## Computed density, formation energy and volume per atom of crystals that contain gold

The table lists density, formation energy and volume per atom for 8 crystals that contain gold, calculated at the PET-OMAD-S level with UPET. Values of mean atomic mass come from the chemical formula rather than from the calculations.

```
crystal            density (g/cm³)  formation energy (eV/atom)  mean atomic mass (u)  volume per atom (Å³)
Na2AuP (Cmcm)                  5.4                     −0.4529                    68                  21.1
KAu2BN2 (I4/mmm)               8.8                      0.3439                    79                  14.9
AgAuHgSiS4 (I-4)               6.4                     −0.2768                    83                  21.6
Y3Mg3Ag2Au (Amm2)              6.2                     −0.2321                    84                  22.3
Ga3Au (Fm-3m)                  9.7                     −0.0452                   102                  17.4
Au2PbP2 (Cmcm)                10.7                     −0.1482                   133                  20.6
NbAu2 (I4/mmm)                15.9                     −0.1199                   162                  17.0
AuSn2Pb2 (Ccc2)               10.6                     −0.0592                   170                  26.7
```

The density ranges from 5.4 g/cm³ for Na2AuP to 15.9 g/cm³ for NbAu2. As a rule, though not strictly, densities and mean atomic masses rise together in this table. KAu2BN2 and Y3Mg3Ag2Au go against this tendency: KAu2BN2 has the higher density (8.8 g/cm³ against 6.2 g/cm³), yet its mean atomic mass is lower (79 u against 84 u). The lower density of Y3Mg3Ag2Au compared with KAu2BN2 comes from looser packing, not from lighter atoms. The volume per atom is 22.3 Å³ against 14.9 Å³, which outweighs the heavier atoms of Y3Mg3Ag2Au.